Crystals that contain oxygen: maximum atomic spin moment and band gap on the k-point mesh

VASP was used to calculate maximum atomic spin moment and band gap on the k-point mesh at the PBE+U level for 19 crystals that contain oxygen, and the table reports the values obtained. A gap below 0.1 eV counts as zero.

```
crystal      structure  max. spin moment of an atom (μB)  gap on the k-point mesh (eV)
BaMn3Sn4O12       Im-3                               4.6                          0.32
MnPbO2            R-3m                               4.6                          0.28
BaFe2O4             Cm                               4.1                          3.18
K2Mn2O3F2         C2/m                               4.0                          0.00
NbCrSbO6          P321                               3.7                          0.40
Mg3MnCo3O8        R-3m                               3.1                          1.77
MnCo2MoO8         C2/m                               3.0                          0.15
Co2SiO4         P2_1/c                               2.8                          2.70
Ba3CoSb2O9    P6_3/mmc                               2.7                          1.99
TaNbCo2O7         Ima2                               2.7                          1.91
YCr4Bi3O14        R-3m                               2.6                          0.00
Cs2ZnCo2O4        C2/c                               2.6                          1.69
Ba5Ti4CrO15       Cmmm                               2.6                          0.00
RbV4O8              Cm                               1.9                          0.97
Mg3NiAs2O9        C2/m                               1.8                          2.96
Ba2InNiO5         Fmmm                               1.7                          0.00
Li3V8ZnO16       P-4m2                               1.6                          0.00
VMoO5             P4/n                               1.0                          2.27
RbVO2F2           Pnma                               0.0                          3.56
```

In this set of crystals, maximum atomic spin moment shows no clear dependence on band gap on the k-point mesh.